## Calculated density and volume per atom of elemental crystals

Listed are 10 elemental crystals with their density and volume per atom, as calculated by rSCAN in VASP.

| crystal | density (g/cm³) | volume per atom (Å³) |
|---|---|---|
| Sn (P6_3/mmc) | 5.561 | 35.45 |
| Ni (hcp) | 9.290 | 10.49 |
| Pb (hcp) | 11.138 | 30.89 |
| Cd (fcc) | 8.517 | 21.92 |
| W (fcc) | 18.768 | 16.27 |
| Fe (bcc) | 7.962 | 11.65 |
| Pb (fcc) | 11.074 | 31.07 |
| Te (P3_121) | 5.852 | 36.21 |
| Al (I-43d) | 2.599 | 17.24 |
| Bi (R-3m) | 9.407 | 36.89 |

No clear relation between the volume per atom and the density is found in this table. The relation used is density = mean atomic mass / volume per atom. In units of u and Å³, the quotient times 1.6605 gives the density in g/cm³. Values of the volume per atom range from 10.49 Å³ for Ni to 36.89 Å³ for Bi.